Calculated maximum atomic spin moment and density of states near the Fermi level for films with (100) faces

The table below holds calculated values of maximum atomic spin moment and density of states near the Fermi level for 7 films with (100) faces. All of them come from r2SCAN runs in VASP 6.6.1. The calculations start from structures already relaxed with LDA.

| crystal | crystal structure | film | max. spin moment of an atom (μB) | DOS within 0.2 eV of the Fermi level (states/eV per atom) |
|---|---|---|---|---|
| Fe2Ni3(100) | C2/m | 7.1 Å | 3.044 | 0.90 |
| Fe2CoNi2Pt(100) | – | 12 Å, Pt at the surface | 2.789 | 0.67 |
| Mn3AsP2(100) | – | 8 Å, As at the surface | 2.832 | 0.44 |
| CoRh(100) | Pmmn | 9.1 Å | 2.203 | 0.84 |
| V5Se2O8(100) | – | 11 Å, Se at the surface | 1.385 | 0.35 |
| FeCoNi(100) | C2/m | 11.9 Å | 2.676 | 0.84 |
| Mn3P2Te(100) | – | 8 Å, Te at the surface | 3.080 | 0.46 |

The maximum atomic spin moment and the density of states near the Fermi level show no clear relation in this table. Fe2Ni3(100) and Mn3P2Te(100) have nearly the same maximum atomic spin moment (3.044 μB and 3.080 μB) but clearly different densities of states near the Fermi level (0.90 states/eV per atom and 0.46 states/eV per atom).